## Data for crystals that contain manganese: density of states near the Fermi level and net spin moment per atom

For 11 crystals that contain manganese, the density of states near the Fermi level and net spin moment per atom were calculated with revTPSS, using VASP. The values are given in the table below. Prior to these calculations, all structures were relaxed with PBE.

```
crystal            DOS within 0.2 eV of the Fermi level (states/eV per atom)  net moment per atom (μB)
TaMnP (P4/nmm)                                                           0.5                      0.55
Mn2CdHg (Heusler)                                                        0.5                      0.00
MnZn3 (P-6m2)                                                            0.7                      0.68
Mn3GeC (Pm-3m)                                                           0.7                      0.57
Sc3Mn3Sn2 (P-6m2)                                                        0.8                      1.10
MnFe3Ni4 (I4/mmm)                                                        0.8                      1.75
MnFe3Pt4 (I4/mmm)                                                        0.9                      1.76
Mn2Co3Pd3 (P-4m2)                                                        0.9                      1.70
MnFe2 (CdI2 type)                                                        1.0                      1.78
Mn2Co3Pt3 (P-4m2)                                                        1.2                      1.60
Mn2Co3Ni3 (P-4m2)                                                        1.3                      1.47
```

Crystals with a larger net spin moment per atom mostly have a higher density of states near the Fermi level as well. MnFe3Pt4 and Mn2Co3Ni3 run against this tendency. Although MnFe3Pt4 has the larger net spin moment per atom (1.76 μB, compared with 1.47 μB for Mn2Co3Ni3), its density of states near the Fermi level of 0.9 states/eV per atom is lower than the 1.3 states/eV per atom of Mn2Co3Ni3. A mean net spin moment per atom of 1.76 μB is found for the 3 crystals that contain iron, compared with 0.96 μB for the rest.